Computed minimum optical phonon frequency and density across crystals of space group Cmcm

For 6 crystals of space group Cmcm we calculated the minimum optical phonon frequency and density with PBEsol in the unnamed code, and the results are in the table below.

```
crystal   min. optical phonon at Γ (cm⁻¹)  density (g/cm³)
RbY2CuS4                            45.62            4.190
CaNiO2                            -106.75            4.447
ZrCu2                               59.00            7.990
NbSi2                              111.70            5.592
BaScIO2                             36.31            4.831
MoSi2                              151.07            6.255
```

There is a rough trend that the minimum optical phonon frequency is higher where the density is higher. The trend breaks for CaNiO2 and RbY2CuS4. CaNiO2 has a density of 4.447 g/cm³ and RbY2CuS4 one of 4.190 g/cm³, yet the minimum optical phonon frequency is -106.75 cm⁻¹ for CaNiO2 and 45.62 cm⁻¹ for RbY2CuS4, so lower for CaNiO2.

If you see a negative frequency in the phonon table, that is an imaginary mode, and it means the structure is not stable in the form given here.